Crystals that contain aluminium compared by band gaps

Calculated values only: band gaps of 15 crystals that contain aluminium, obtained with CP2K 2026.2 at the PBE+D3 level. Structures used here were first relaxed at the PBEsol level. No calculation lies behind the mean atomic mass. It is fixed by the composition in the formula.

| crystal | mean atomic mass (u) | band gap (eV) |
|---|---|---|
| Al2PN (P3m1) | 24.7 | 0.00 |
| AlGa4N5 (R3m) | 37.6 | 2.07 |
| AlInO3 (P6_3/mmc) | 38.0 | 2.34 |
| AlGa3PN3 (P3m1) | 38.6 | 0.00 |
| Al2Cu (Cmcm) | 39.2 | 0.00 |
| InAlN2 (P3m1) | 42.5 | 1.05 |
| Al4Bi2O9 (Pbam) | 44.7 | 2.69 |
| AlCu (CsCl type) | 45.3 | 0.00 |
| AlCu (C2/m) | 45.3 | 0.00 |
| ZnAlAuO4 (R3m) | 50.5 | 0.00 |
| Al2SbP (P-4m2) | 51.7 | 0.63 |
| AlCuAg2 (P3m1) | 76.6 | 0.00 |
| HgAl2Se4 (I-4) | 81.5 | 1.56 |
| Al5In2Sb7 (I-4m2) | 86.9 | 0.91 |
| Al2GaInSb4 (Amm2) | 90.7 | 0.19 |

Within this set, the mean atomic mass cannot be read off from the band gap. Mean band gap: 1.68 eV for the 3 crystals that contain oxygen, 0.53 eV for all others.